For 14 crystals that contain copper, the minimum optical phonon frequency, shear modulus, bulk modulus and Debye temperature listed in the table are results of calculations carried out with LAMMPS at the EAM level.

| crystal | structure | min. optical phonon at Γ (cm⁻¹) | shear modulus (GPa) | bulk modulus (GPa) | elastic Debye temperature (K) |
|---|---|---|---|---|---|
| TiCu | P3m1 | 55.7 | 32.52 | 101 | 313 |
| Al2CuAg2 | R3m | 51.1 | 33.68 | 105 | 293 |
| Ti2CuAg | P3m1 | 65.2 | 33.75 | 105 | 295 |
| FeCu | R-3m | 94.9 | 34.59 | 134 | 300 |
| Cu3AgPt | Cm | 84.9 | 35.38 | 113 | 240 |
| CoCu2Ag2 | R3m | 48.0 | 36.85 | 127 | 274 |
| TaCuAgPt | Pmmm | 29.0 | 37.75 | 160 | 217 |
| CoCuAg2 | P4mm | 90.8 | 40.56 | 124 | 281 |
| Fe2NiCu2 | Immm | 72.4 | 42.41 | 135 | 331 |
| CoCuAg2 | P2/m | 62.4 | 42.83 | 135 | 289 |
| CoCu3 | Pmm2 | 104.9 | 53.01 | 135 | 360 |
| CoNiCuPt | Pmmm | 146.0 | 58.59 | 189 | 309 |
| Co7Cu | Cmm2 | 128.2 | 65.85 | 181 | 408 |
| Co2Ni3Cu3 | P-4m2 | 142.4 | 72.07 | 159 | 422 |

Taken together, the entries show the bulk modulus growing with the shear modulus in most cases, so that a higher shear modulus mostly goes with a higher bulk modulus. One pair that goes against it is CoCuAg2 (P2/m) and TaCuAgPt. Although CoCuAg2 (P2/m) has the higher shear modulus, 42.83 GPa compared with 37.75 GPa, its bulk modulus of 135 GPa is lower than the 160 GPa of TaCuAgPt. The comparison of CoCuAg2 (P4mm) with FeCu also breaks the pattern: with 40.56 GPa against 34.59 GPa, CoCuAg2 (P4mm) has the higher shear modulus of the two, while its bulk modulus (124 GPa) is lower than that of FeCu (134 GPa). Averaged over the 3 crystals that contain nickel, the bulk modulus is 161 GPa, while the other crystals average 129 GPa.